### Table of mean nearest-neighbour distance and lattice parameter b for crystals of space group Pm that contain tin

This page collects calculated mean nearest-neighbour distance and lattice parameter b for 13 crystals of space group Pm that contain tin. The calculations used GFN1-xTB in tblite.

```
crystal,mean nearest-neighbour distance (Å),b (Å)
SiGeSn2,2.516,4.3322
Si10GeSn4C,2.329,3.9679
Si3GeSn4,2.525,4.2200
Si2Ge11Sn3,2.488,4.1729
Si4Ge11Sn,2.467,4.0892
Si4GeSn3,2.456,4.1780
SiGe2Sn,2.481,4.1653
TaSi8SnC10,1.931,3.1422
Si6GeSn,2.429,4.0392
Si5Sn2C,2.224,3.7334
Si4Ge3Sn,2.439,4.0874
Si5Ge5SnC,2.295,3.8938
SiGe5Sn2,2.490,4.1919
```

The lattice parameter b tends to follow the mean nearest-neighbour distance. Higher values of one mostly come with higher values of the other. SiGe2Sn breaks the pattern when set beside Si4GeSn3. Its mean nearest-neighbour distance is larger (2.481 Å against 2.456 Å). Its lattice parameter b, however, is smaller (4.1653 Å against 4.1780 Å). 4 crystals in the table contain carbon. Their mean lattice parameter b is 3.6843 Å, compared with 4.1640 Å for the remaining ones. The lattice parameter b ranges from 3.1422 Å for TaSi8SnC10 to 4.3322 Å for SiGeSn2.